This table holds Debye temperature, elastic constant C33 and longitudinal speed of sound of 10 crystals of space group P4_2/mnm, each computed with PBE using the unnamed code.

| crystal | elastic Debye temperature (K) | C33 (GPa) | longitudinal speed of sound (km/s) |
|---|---|---|---|
| Li2MnF6 | 444 | 100.05 | 5.210 |
| Li2TiF6 | 454 | 92.38 | 5.382 |
| In2MoO6 | 471 | 332.39 | 6.397 |
| SnO2 | 509 | 376.58 | 6.545 |
| Ga2MoO6 | 596 | 395.60 | 7.315 |
| NbO2 | 604 | 346.02 | 7.978 |
| GeO2 | 703 | 502.33 | 7.854 |
| TiO2 | 774 | 473.53 | 9.235 |
| Al2MoO6 | 796 | 467.09 | 8.980 |
| SiO2 | 1139 | 689.49 | 11.359 |

- Of all entries, SiO2 has the highest elastic constant C33 at 689.49 GPa, while Li2TiF6 has the lowest at 92.38 GPa.
- In most cases a higher elastic constant C33 comes with a higher Debye temperature.
- The comparison between GeO2 and Al2MoO6 breaks the pattern. The elastic constant C33 is 502.33 GPa for GeO2 and 467.09 GPa for Al2MoO6, but the Debye temperature of GeO2, 703 K, is lower than the 796 K found for Al2MoO6.